# Calculated density and mean nearest-neighbour distance of crystals that contain indium

We calculated the density and mean nearest-neighbour distance of 11 crystals that contain indium with MACE-MPA-0 as implemented in MACE 0.3.16, and the values are collected in the table. The values of mean atomic mass were taken from the formulas and were not part of the computed results. Calculations of this kind do not show whether all of these crystals can be made, and some of them exist only on paper.

| crystal | mean atomic mass (u) | density (g/cm³) | mean nearest-neighbour distance (Å) |
|---|---|---|---|
| In2CdTe4 (I-4) | 122 | 5.45 | 2.848 |
| Zn2Al3InO8 (R-3m) | 32 | 5.06 | 1.969 |
| InSbTe4 (Cmmm) | 124 | 5.63 | 2.963 |
| Ga2InSbP2 (I-4m2) | 73 | 4.71 | 2.503 |
| Sc2Ga2InN5 (R3m) | 41 | 6.21 | 2.205 |
| Al2InP3 (Pmm2) | 44 | 3.21 | 2.414 |
| AlIn3N4 (R3m) | 53 | 6.05 | 2.071 |
| AlIn4As3P2 (R3m) | 77 | 4.75 | 2.563 |
| Li2InPd (F-43m) | 59 | 5.89 | 2.783 |
| AlIn3As4 (Cm) | 84 | 4.97 | 2.579 |
| InCuSnO4 (Pmc2_1) | 52 | 6.89 | 2.119 |

The data gave no indication that the density and the mean nearest-neighbour distance were related. The 3 crystals that contain phosphorus had a mean density of 4.22 g/cm³, compared with 5.77 g/cm³ for the remainder.